Band gaps of crystals of space group P4mm

For 9 crystals of space group P4mm, the table gives band gaps as calculated with HSE06 in the unnamed code. Relaxation of the structures was done separately, with PBEsol. Unlike the other columns, the mean atomic mass comes from the formula alone.

| crystal | band gap (eV) | mean atomic mass (u) |
|---|---|---|
| ZrHf2Pb3O9 | 3.2 | 80.92 |
| ZrTiPb2O6 | 3.0 | 64.95 |
| KNbO3 | 2.9 | 36.00 |
| PbTiO3 | 2.9 | 60.61 |
| Mg2ZnCdO4 | 2.2 | 36.30 |
| Mg2ZnGeO4 | 1.7 | 31.33 |
| AlCu2Ag | 0.0 | 65.49 |
| AlGaCu2Rh2Ru2 | 0.0 | 78.97 |
| Cu2AgPt | 0.0 | 107.51 |

For the 6 crystals that contain oxygen, the mean band gap is 2.6 eV. For the rest it is 0.0 eV. In this table, band gap and mean atomic mass show no clear relation.